# Mean nearest-neighbour distance and surface energy for a set of films with (11-20) faces

Using MACE with MACE-MPA-0, I obtained mean nearest-neighbour distance and surface energy for 8 films with (11-20) faces. These are listed in the table.

| crystal | crystal structure | film | mean nearest-neighbour distance (Å) | surface energy (J/m²) |
|---|---|---|---|---|
| Sb(11-20) | R-3m | 8.8 Å | 2.89 | 0.3 |
| Ag(11-20) | R-3m | 5.7 Å | 2.84 | 0.8 |
| AlAgAu(11-20) | R3m | 5.9 Å | 2.57 | 0.8 |
| Al2SbP(11-20) | R3m | 12.4 Å | 2.43 | 0.5 |
| ZrHfC2(11-20) | P-6m2 | 6.7 Å | 2.04 | 2.6 |
| MgReN2(11-20) | P6_3/mmc | 4.3 Å | 2.01 | 1.3 |
| Si3GeSn2C4(11-20) | R3m | 6.8 Å | 1.99 | 1.0 |
| WSiC2(11-20) | P6_3mc | 6.2 Å | 1.90 | 2.2 |

- The largest value of mean nearest-neighbour distance in this set, 2.89 Å, is that of Sb(11-20). The smallest, 1.90 Å, is that of WSiC2(11-20).
- In most cases a higher surface energy goes along with a smaller mean nearest-neighbour distance.
- An exception is ZrHfC2(11-20): its surface energy (2.6 J/m²) is higher than that of Si3GeSn2C4(11-20) (1.0 J/m²), yet its mean nearest-neighbour distance (2.04 Å) is larger than that of Si3GeSn2C4(11-20) (1.99 Å).